# Net spin moment per atom and work function calculated for films with (001) faces

Calculated values of the net spin moment per atom and work function for 11 films with (001) faces are summarized below. The calculations used r2SCAN as implemented in VASP 6.6.1. Prior to these calculations, the structures were relaxed with PBE.

\begin{tabular}{lrrrr}
\hline
crystal & crystal structure & film & net moment per atom (μB) & work function (eV) \\
\hline
Co5Ru(001) & P2/m & 12.4 Å & 1.670 & 5.1 \\
Sr2VO4(001) & I4/mmm & 19.2 Å & 0.143 & 2.1 \\
Cs2Mo(001) & Pnma & 6.3 Å & 1.967 & 1.8 \\
EuS(001) & rock salt & 11.7 Å & 3.499 & 2.4 \\
Ni3Pd2(001) & C2/m & 10.9 Å & 0.622 & 4.7 \\
Sr2CrO4(001) & I4/mmm & 12.7 Å & 0.286 & 3.2 \\
Fe(001) & bcc & 9.9 Å & 2.789 & 3.7 \\
LaMnSi2(001) & Cmcm & 4.0 Å & 1.014 & 3.4 \\
V4GaS8(001) & F-43m & 9.7 Å & 0.380 & 5.1 \\
Mn2As(001) & P4/nmm & 19.0 Å & 2.062 & 3.8 \\
FeGe(001) & P2\_13 & 4.7 Å & 1.279 & 4.6 \\
\hline
\end{tabular}

Within this table, the work function and the net spin moment per atom show no clear relation. Among these crystals, EuS(001) has the largest net spin moment per atom, 3.499 μB, and Sr2VO4(001) the smallest, 0.143 μB.